# Calculated mean nearest-neighbour distance, work function and density of states near the Fermi level of films that contain molybdenum

What follows is a table of 9 films that contain molybdenum together with their mean nearest-neighbour distance, work function and density of states near the Fermi level, each value calculated with PBE in the unnamed plane-wave code.

```
crystal,crystal structure,film,mean nearest-neighbour distance (Å),work function (eV),DOS within 0.2 eV of the Fermi level (states/eV per atom)
W2Mo5(001),C2/m,5.2 Å,2.56,3.74,1.2
NbMo3Si2Ge2(100),–,"10 Å, Nb at the surface",2.53,3.86,0.6
Ti3Ni2Mo5(010),–,"12 Å, Ni at the surface",2.56,4.20,1.3
WMoSi3Ge(010),Amm2,4.6 Å,2.55,4.37,0.7
MoSiC2(11-20),P3m1,9.4 Å,1.90,4.51,0.4
Ta2Mo3(010),Fmmm,4.6 Å,2.61,4.56,1.3
MoSiGe(100),Pmn2_1,6.8 Å,2.52,4.57,0.4
Ru3Mo(0001),P6_3/mmc,8.6 Å,2.56,4.65,1.0
Co6MoSi6(10-11),P6/mmm,7.3 Å,2.32,4.95,0.8
```

The comparison of W2Mo5(001) with WMoSi3Ge(010) shows that nearly equal mean nearest-neighbour distance (2.56 Å against 2.55 Å) can come with a clearly different density of states near the Fermi level (1.2 states/eV per atom against 0.7 states/eV per atom). The two properties tend to move together: where the mean nearest-neighbour distance is larger, the density of states near the Fermi level is usually higher too. One exception is NbMo3Si2Ge2(100) compared with Co6MoSi6(10-11). Although the mean nearest-neighbour distance of NbMo3Si2Ge2(100) is larger, at 2.53 Å against 2.32 Å, its density of states near the Fermi level of 0.6 states/eV per atom is lower than the 0.8 states/eV per atom of Co6MoSi6(10-11). Averaged over the 5 crystals that contain silicon, the density of states near the Fermi level is 0.6 states/eV per atom. For the rest of the table the mean is 1.2 states/eV per atom.